# Table of density and mean nearest-neighbour distance for crystals of space group P6_3/mmc

For each of 10 crystals of space group P6_3/mmc, the table gives the density and mean nearest-neighbour distance as calculated with CHGNet 0.3.0 in the chgnet package.

<table>
<tr><th>crystal</th><th>density (g/cm³)</th><th>mean nearest-neighbour distance (Å)</th></tr>
<tr><td>Ca</td><td>1.577</td><td>3.91</td></tr>
<tr><td>MgZn</td><td>4.074</td><td>2.78</td></tr>
<tr><td>CsCuCl3</td><td>3.608</td><td>2.69</td></tr>
<tr><td>Ti3SiB2</td><td>4.091</td><td>2.29</td></tr>
<tr><td>InC</td><td>6.428</td><td>2.27</td></tr>
<tr><td>Ba3SrNb2O9</td><td>5.312</td><td>2.19</td></tr>
<tr><td>NbC</td><td>6.461</td><td>2.16</td></tr>
<tr><td>ScInO3</td><td>5.210</td><td>2.11</td></tr>
<tr><td>TiC</td><td>4.102</td><td>2.06</td></tr>
<tr><td>ScZn4InO7</td><td>5.317</td><td>2.01</td></tr>
</table>

No crystal in the table exceeds Ca in mean nearest-neighbour distance (3.91 Å), and none falls below ScZn4InO7 (2.01 Å). Crystals with a higher density tend to have a smaller mean nearest-neighbour distance. An exception is InC: its density is higher than that of TiC (6.428 g/cm³ against 4.102 g/cm³), yet its mean nearest-neighbour distance is larger (2.27 Å against 2.06 Å).